Crystals of two elements: net spin moments per atom

The table holds calculated net spin moments per atom of 11 crystals of two elements. Method: PBE. Program: FLEUR. The crystal structures were relaxed beforehand with PBEsol, a different method. The mean atomic mass comes from the formula, not from the calculations.

```
crystal    structure  mean atomic mass (u)  net moment per atom (μB)
MnS2            Pa-3                    40                      0.33
HoN        rock salt                    89                      2.00
MnB             Pnma                    33                      0.89
SrEu            Cmmm                   120                      0.00
CoCu       NiAs type                    61                      0.76
CoF2          rutile                    32                      0.00
CrB2          P6/mmm                    25                      0.19
GaFe3       P6_3/mmc                    59                      1.58
CoAu4           I4/m                   169                      0.00
EuPd2    cubic Laves                   122                      2.33
DyBi       rock salt                   186                      0.00
```

In this table, the mean atomic mass does not follow the net spin moment per atom in any clear way.